Calculated Young's modulus and mean nearest-neighbour distance of crystals of space group Pm

Calculations with GFN1-xTB in tblite 0.8.0 yield the Young's modulus and mean nearest-neighbour distance of 15 crystals of space group Pm, which the table collects.

| crystal | Young's modulus (GPa) | mean nearest-neighbour distance (Å) |
|---|---|---|
| Nb2Mo2Se3S3 | 99 | 2.5195 |
| AlGa7Sb2As6 | 70 | 2.4927 |
| AlGa5SbAs5 | 69 | 2.4794 |
| AlGa3SbAs2P | 75 | 2.4585 |
| Al2Ga3InAs4P2 | 76 | 2.4262 |
| Al4Ga4SbP7 | 92 | 2.4202 |
| AlGaAsP | 86 | 2.4031 |
| Al6As5P | 77 | 2.3974 |
| Co3PtSi4 | 177 | 2.3569 |
| ScGa3In4N8 | 81 | 2.0237 |
| Ga3SbN4 | 94 | 2.0088 |
| Si8GeSnC10 | 310 | 1.9358 |
| Si5SnC6 | 308 | 1.9249 |
| Si4GePbN8 | 166 | 1.8063 |
| HfSi5N8 | 147 | 1.7722 |

A larger mean nearest-neighbour distance is, for the most part, accompanied by a lower Young's modulus. Nb2Mo2Se3S3 and Al6As5P go against this tendency: Nb2Mo2Se3S3 has the larger mean nearest-neighbour distance of the two (2.5195 Å against 2.3974 Å), yet its Young's modulus, 99 GPa, is higher than that of Al6As5P, 77 GPa.